Calculated mean nearest-neighbour distance, reflectance at 589 nm and extinction coefficient at 193 nm for crystals of three elements

The rows hold 6 crystals of three elements. Their mean nearest-neighbour distance, reflectance at 589 nm and extinction coefficient at 193 nm are calculated values, obtained with rSCAN in VASP. The mean atomic masses need no calculation. The formulas fix them.

| crystal | structure | mean nearest-neighbour distance (Å) | mean atomic mass (u) | reflectance at 589 nm (%) | extinction coefficient at 193 nm |
|---|---|---|---|---|---|
| MoSiGe | P3_212 | 2.5999 | 65.55 | 52.92 | 3.630 |
| CdPbP2 | P-4m2 | 2.5810 | 95.39 | 32.34 | 2.276 |
| CdSnP2 | P-4m2 | 2.5432 | 73.27 | 31.31 | 2.459 |
| MgSiP2 | I-42d | 2.3210 | 28.58 | 27.36 | 2.484 |
| LaAlO3 | cubic perovskite | 2.0452 | 42.78 | 13.05 | 0.777 |
| YAlO3 | cubic perovskite | 1.9893 | 32.78 | 12.47 | 1.276 |

At the top for extinction coefficient at 193 nm stands MoSiGe, with 3.630. At the bottom stands LaAlO3, with 0.777. Sort the rows by extinction coefficient at 193 nm, and the mean nearest-neighbour distance mostly rises along with it. Compare MgSiP2 with CdPbP2. The extinction coefficient at 193 nm is 2.484 for MgSiP2 and 2.276 for CdPbP2. The mean nearest-neighbour distance is 2.3210 Å and 2.5810 Å. So MgSiP2 has the higher extinction coefficient at 193 nm and yet the smaller mean nearest-neighbour distance.